Calculated maximum atomic spin moment and change in volume per atom for point defects in crystals that contain manganese

This table covers 7 point defects in crystals that contain manganese and gives maximum atomic spin moment and change in volume per atom for each. The values come from PBEsol calculations run in VASP.

\begin{tabular}{lrrrr}
\hline
crystal & crystal structure & defect & max. spin moment of an atom (μB) & change in volume (\%) \\
\hline
MnZn & CsCl type & 6.25\% Ga & 2.789 & -0.24 \\
Mn3WO6 & R-3 & Ta-doped, cell of 40 atoms & 4.317 & -0.78 \\
MnAuSb & half-Heusler & 25\% Co & 4.058 & -1.99 \\
CsRbMnF6 & F-43m & Fe-doped, cell of 36 atoms & 2.697 & -0.24 \\
Mg3MnO4 & Pm-3m & Fe-doped, cell of 32 atoms & 4.245 & -0.68 \\
Li2MgMnPd4 & R-3m & 6.25\% In & 3.849 & 1.84 \\
Mn3AlN & Pm-3m & 12.5\% C & 1.025 & 0.31 \\
\hline
\end{tabular}

The largest maximum atomic spin moment belongs to Ta-doped Mn3WO6 (4.317 μB), and the smallest maximum atomic spin moment to Mn3AlN with 12.5% C (1.025 μB). Sort the rows by maximum atomic spin moment, and the change in volume per atom mostly falls. Compare Li2MgMnPd4 with 6.25% In with Fe-doped CsRbMnF6. The maximum atomic spin moment is 3.849 μB for Li2MgMnPd4 with 6.25% In and 2.697 μB for Fe-doped CsRbMnF6. The change in volume per atom is 1.84 % and −0.24 %. So Li2MgMnPd4 with 6.25% In has the larger maximum atomic spin moment and yet the larger change in volume per atom.